Tin vacancies: defect formation energy and maximum gap near the Fermi level

Calculations with PBE+D3(BJ) in the unnamed plane-wave code gave the defect formation energy and maximum gap near the Fermi level of the 7 tin vacancies in this table.

\begin{tabular}{lrrrr}
\hline
crystal & crystal structure & defect & defect formation energy (eV) & max. gap near the Fermi level (eV) \\
\hline
SnPbO3 & Cmcm & Sn vacancy, cell of 29 atoms & 7.596 & 1.56 \\
PtSnS4 & P2/m & Sn vacancy, cell of 23 atoms & 4.606 & 0.22 \\
Sn2SeS3 & Cm & Sn vacancy (next to 5 S and 1 Se), +0.75\% biaxial strain in the (100) plane, cell of 35 atoms & 3.520 & 0.61 \\
HfSnSe2S2 & P3m1 & Sn vacancy, cell of 23 atoms & 3.024 & 0.60 \\
MgSn5O6 & Cm & Sn vacancy (site 5 of 5), cell of 35 atoms & 2.607 & 0.86 \\
ZnSn3O4 & P-1 & Sn vacancy (site 2 of 3), cell of 31 atoms & 2.447 & 1.18 \\
SnS2 & P6\_3mc & Sn vacancy, cell of 23 atoms & 1.912 & 0.84 \\
\hline
\end{tabular}

Of these, the Sn vacancy in SnPbO3 has the highest defect formation energy (7.596 eV) and the Sn vacancy in SnS2 the lowest defect formation energy (1.912 eV). Sorting by maximum gap near the Fermi level does not sort the crystals by defect formation energy in any clear way.

Each defect is neutral, and its energy is taken for atoms exchanged with the pure elements.